Crystals of space group P-3m1: Fermi velocity, mean nearest-neighbour distance and density of states near the Fermi level

The table below gives the Fermi velocity, mean nearest-neighbour distance and density of states near the Fermi level of 9 crystals of space group P-3m1, calculated with optB86b-vdW in VASP.

| crystal | mean Fermi velocity (×10⁵ m/s) | mean nearest-neighbour distance (Å) | DOS within 0.2 eV of the Fermi level (states/eV per atom) |
|---|---|---|---|
| CoCuSn2 | 5.4 | 2.57 | 0.6 |
| CuPtSn2 | 9.1 | 2.68 | 0.4 |
| CuPdSn2 | 10.0 | 2.69 | 0.3 |
| AgPtSn2 | 8.7 | 2.77 | 0.4 |
| AuPtSn2 | 7.4 | 2.77 | 0.5 |
| GaAg3 | 10.7 | 2.84 | 0.3 |
| Ag3Sn | 11.2 | 2.89 | 0.3 |
| ZrTa | 2.9 | 2.97 | 1.5 |
| ZrHf | 3.3 | 3.12 | 0.9 |

The largest mean nearest-neighbour distance belongs to ZrHf (3.12 Å), and the smallest mean nearest-neighbour distance to CoCuSn2 (2.57 Å). There is no evident connection between the density of states near the Fermi level and the mean nearest-neighbour distance among these crystals.